**Electron affinity, ionisation energy and band gap for sheets that contain tellurium**

The electron affinity, ionisation energy and band gap given here for 13 sheets that contain tellurium come from r2SCAN calculations in VASP. The crystal structures were relaxed beforehand with PBE.

```
crystal       electron affinity (eV)  ionisation energy (eV)  band gap (eV)
P2Te2S                          3.81                    4.62           0.80
GeSnSb4Te8                      4.20                    4.87           0.67
As2Te3                          4.24                    4.93           0.69
Sb2Te3                          4.17                    5.07           0.90
BiSb3Te6                        4.36                    5.29           0.94
BiSbTe3                         4.35                    5.37           1.01
AlGa5Te5Se                      3.76                    5.44           1.67
GaBiTe2Se                       4.36                    5.60           1.24
Bi2Te3                          4.43                    5.68           1.25
Sc2Te2Se                        4.65                    5.69           1.04
Bi2Sb4Te3Se6                    4.77                    5.72           0.95
Bi2As4Te3Se6                    4.89                    5.76           0.87
Hf6TeSe10S                      4.97                    5.80           0.82
```

The electron affinity is largest for Hf6TeSe10S and smallest for AlGa5Te5Se, at 4.97 eV and 3.76 eV. As a rule, the electron affinity is larger where the ionisation energy is higher. AlGa5Te5Se and As2Te3 run against the tendency. AlGa5Te5Se has the higher ionisation energy, 5.44 eV against 4.93 eV, yet the smaller electron affinity, 3.76 eV against 4.24 eV. Mean electron affinity: 4.57 eV for the 6 crystals that contain selenium, 4.22 eV for the rest.